## Films with (110) faces compared by net spin moment per atom and density of states near the Fermi level

The table below lists the net spin moment per atom and density of states near the Fermi level of 9 films with (110) faces. All values were calculated with PBEsol in SIESTA 5.4.2. Structural relaxation was done beforehand with PBE.

```
crystal        crystal structure    film  net moment per atom (μB)  DOS within 0.2 eV of the Fermi level (states/eV per atom)
ZrTiCu2(110)              P4/mmm   8.9 Å                     0.006                                                       1.20
BeCo(110)              CsCl type   9.2 Å                     0.261                                                       1.08
CoCuAuPt(110)               Pmm2   8.9 Å                     0.574                                                       0.91
AlFe(110)              CsCl type  10.2 Å                     0.654                                                       1.04
Ni(110)                      fcc   6.2 Å                     0.717                                                       1.89
CoNiCu(110)                 I4mm   8.8 Å                     0.796                                                       1.07
MnInNi2(110)             Heusler   8.6 Å                     1.133                                                       0.66
FeNi(110)                 P4/mmm   5.3 Å                     1.747                                                       1.01
Fe2CoCu(110)                Pmmm   6.2 Å                     1.787                                                       1.22
```

The density of states near the Fermi level and the net spin moment per atom do not appear to be related in any clear way for these crystals.